## Table: maximum shift of a host atom, defect formation energy and outward shift of the neighbours of point defects in crystals that contain zirconium

We calculated maximum shift of a host atom, defect formation energy and outward shift of the neighbours for 10 point defects in crystals that contain zirconium. The method was PET-OMAD-S and the program was UPET 0.3.1. The results are collected in the table below.

| crystal | crystal structure | defect | max. shift of a host atom (Å) | defect formation energy (eV) | mean outward shift of neighbours (Å) |
|---|---|---|---|---|---|
| Zr4HfTiSi4 | P4/m | Ti-on-Zr antisite, cell of 30 atoms | 0.07 | 0.445 | −0.05 |
| Zr2WSi2 | P4/mbm | Si vacancy, cell of 29 atoms | 0.10 | 3.328 | −0.03 |
| ZrAg | P4/nmm | Ag vacancy, cell of 31 atoms | 0.06 | 1.003 | −0.03 |
| ZrMoSi | Fmmm | Si vacancy, cell of 23 atoms | 0.09 | 3.286 | −0.02 |
| Zr2Hf2C3N | R-3m | C vacancy (next to 6 Zr), cell of 31 atoms | 0.07 | 1.715 | 0.06 |
| ZrTiC2 | R-3m | Zr vacancy, cell of 27 atoms | 0.07 | 8.960 | 0.07 |
| ZrHfTiN3 | Imm2 | Hf vacancy, cell of 29 atoms | 0.14 | 3.163 | 0.09 |
| Zr4HfC2N3 | R3m | Zr vacancy (site 1 of 4), cell of 29 atoms | 0.11 | 5.820 | 0.10 |
| ZrHf4NbN6 | P3m1 | Hf vacancy (site 4 of 4), cell of 35 atoms | 0.20 | 2.529 | 0.10 |
| ZrZn4As2P2 | P4/mmm | As vacancy (4-fold site), cell of 35 atoms | 0.61 | 2.650 | 0.19 |

For the outward shift of the neighbours, the two ends of the range are the As vacancy in ZrZn4As2P2 and the Ti-on-Zr antisite in Zr4HfTiSi4. The As vacancy in ZrZn4As2P2 sits at the top with 0.19 Å, and the Ti-on-Zr antisite in Zr4HfTiSi4 sits at the bottom with −0.05 Å. On the whole, a larger outward shift of the neighbours goes with a larger maximum shift of a host atom in this table. A few crystals may not follow this. The Zr vacancy in ZrTiC2 and the Si vacancy in Zr2WSi2 go against this tendency. The Zr vacancy in ZrTiC2 has the larger outward shift of the neighbours of the two (0.07 Å and −0.03 Å), but its maximum shift of a host atom of 0.07 Å is smaller than that of the Si vacancy in Zr2WSi2, which is 0.10 Å. For the outward shift of the neighbours, a mean of −0.03 Å holds for the 3 crystals that contain silicon, and a mean of 0.08 Å for the others.

All defects here carry no charge, and their energies refer to atoms exchanged with the pure elements.